I ran r2SCAN calculations in GPAW for 10 crystals of space group R3m, and the table gives their minimum direct gap and volume per atom.

\begin{tabular}{lrr}
\hline
crystal & minimum direct gap (eV) & volume per atom (Å³) \\
\hline
LiAlO2 & 6.266 & 8.9 \\
ScAlN2 & 3.567 & 12.4 \\
Al2TeC & 0.940 & 19.3 \\
Ga2AsP & 1.450 & 21.7 \\
GaTlSeS & 1.280 & 23.0 \\
KNbS3 & 1.551 & 23.9 \\
CdHgS2 & 0.565 & 25.8 \\
GeSn3Se4 & 0.213 & 27.0 \\
HgZnTe2 & 0.451 & 31.8 \\
KSe3Br & 1.362 & 35.3 \\
\hline
\end{tabular}

Of the crystals in the table, KSe3Br has the largest volume per atom, at 35.3 Å³, and LiAlO2 has the smallest volume per atom, at 8.9 Å³. Crystals with a larger minimum direct gap mostly have a smaller volume per atom. Against this trend, KNbS3 has a volume per atom of 23.9 Å³, which is larger than the 19.3 Å³ of Al2TeC, although its minimum direct gap of 1.551 eV is larger than the 0.940 eV of Al2TeC. Another exception concerns KSe3Br and CdHgS2: KSe3Br has the larger minimum direct gap (1.362 eV against 0.565 eV), yet its volume per atom of 35.3 Å³ is larger than the 25.8 Å³ of CdHgS2.